Maximum zone-centre phonon frequency without LO shift, minimum optical phonon frequency and density of crystals of space group P3m1

Consider the 13 crystals of space group P3m1 in the table below, whose maximum zone-centre phonon frequency without LO shift, minimum optical phonon frequency and density have been obtained from SevenNet-l3i5 calculations run in SevenNet.

| crystal | max. phonon at Γ, no LO shift (cm⁻¹) | min. optical phonon at Γ (cm⁻¹) | density (g/cm³) |
|---|---|---|---|
| ZrSiC2 | 808.13 | 17.5 | 4.4 |
| HfGe3Sn4 | 222.34 | 18.1 | 6.0 |
| InAu2Pd | 185.60 | 51.0 | 13.7 |
| Si5GeC6 | 870.13 | 102.6 | 3.7 |
| Ge3Pb | 215.86 | 40.4 | 6.2 |
| InCoAu2Bi | 196.75 | 33.4 | 11.3 |
| In3Ni2Cu3Pd4 | 206.93 | 21.1 | 9.8 |
| SiGe3Sn2 | 316.75 | 23.2 | 5.0 |
| AlInBiP | 373.54 | 48.0 | 5.3 |
| Mg2CdAsP | 286.83 | 85.1 | 4.2 |
| TiNbAl2Co8 | 357.12 | 61.7 | 7.6 |
| HfTiVN3 | 556.68 | 126.1 | 8.9 |
| Si5GeSn2 | 401.13 | 29.5 | 3.8 |

The density ranges from 3.7 g/cm³ for Si5GeC6 up to 13.7 g/cm³ for InAu2Pd. The density and the maximum zone-centre phonon frequency without LO shift tend to move in opposite directions: where the density is higher, the maximum zone-centre phonon frequency without LO shift is usually lower. HfTiVN3 and Mg2CdAsP go against this tendency. HfTiVN3 has the higher density (8.9 g/cm³ against 4.2 g/cm³), yet its maximum zone-centre phonon frequency without LO shift is higher: 556.68 cm⁻¹ against 286.83 cm⁻¹. Among the crystals, 4 contain indium. Their mean density is 10.0 g/cm³, against 5.5 g/cm³ for the others. These results say nothing about whether each crystal can be made in practice, and a few of them exist so far only on paper.